Calculations with MACE-MPA-0+D3(BJ) in MACE supply the Young's modulus, mean nearest-neighbour distance and elastic constant C12 of 9 crystals that contain copper, which the following table sets side by side.

| crystal | Young's modulus (GPa) | mean nearest-neighbour distance (Å) | C12 (GPa) |
|---|---|---|---|
| Cu3AgO2 (R-3m) | 16.2 | 1.8890 | 78 |
| CuInS2 (R-3m) | 34.5 | 2.2362 | 40 |
| CuSbPBr (P3m1) | 41.7 | 2.5648 | 33 |
| KTiCuN2 (P-4m2) | 50.0 | 2.1654 | 81 |
| GaCuS2 (R-3m) | 57.9 | 2.1917 | 44 |
| GaTlCu2S4 (I-4) | 62.6 | 2.3178 | 62 |
| NaTiCuN2 (P-4m2) | 70.3 | 2.1132 | 90 |
| CuSiAsS (R3m) | 84.9 | 2.2136 | 68 |
| GaInCu2O4 (P-3m1) | 115.1 | 1.9151 | 82 |

Where the mean nearest-neighbour distance is larger, the elastic constant C12 tends to be lower. With a mean nearest-neighbour distance of 2.1132 Å, NaTiCuN2 outranks Cu3AgO2 at 1.8890 Å. Its elastic constant C12, however, comes out higher: 90 GPa for NaTiCuN2 against 78 GPa for Cu3AgO2.